Calculations with PBEsol in Quantum ESPRESSO 7.5 supplied the c-axis phonon-limited electron mobility at 300 K and isotopically pure lattice thermal conductivity at 300 K for the 13 crystals of space group P3m1 listed here. The mobility also draws on other calculations: HSE06 bands from VASP, and GGA electron–phonon couplings from Quantum ESPRESSO.

```
crystal,c-axis phonon-limited electron mobility at 300 K (cm²/(V s)),"lattice thermal conductivity at 300 K, single isotopes (W/(m K))"
GaBPN,1283.31,150.42
Al2InN3,927.58,79.38
AlBP2,740.82,57.36
AlBAs2,608.78,46.76
Al2GaN3,482.16,138.97
GaAlP2,426.89,50.32
ScGaInN3,292.96,5.87
YAlN2,271.31,22.95
MgCdS2,224.11,12.63
MgZn2O3,212.62,37.01
YScInN3,161.30,8.60
AlInP2,159.11,36.47
MgZnO2,135.82,43.71
```

The highest isotopically pure lattice thermal conductivity at 300 K in the table belongs to GaBPN (150.42 W/(m K)), the lowest to ScGaInN3 (5.87 W/(m K)). There is a general tendency for the c-axis phonon-limited electron mobility at 300 K to be higher where the isotopically pure lattice thermal conductivity at 300 K is higher. The trend fails for MgZnO2 against ScGaInN3: MgZnO2 leads in isotopically pure lattice thermal conductivity at 300 K (43.71 W/(m K) against 5.87 W/(m K)), but its c-axis phonon-limited electron mobility at 300 K is lower (135.82 cm²/(V s) against 292.96 cm²/(V s)). Separating out the 4 crystals that contain gallium gives an average isotopically pure lattice thermal conductivity at 300 K of 86.39 W/(m K) for this group and 38.32 W/(m K) for all others.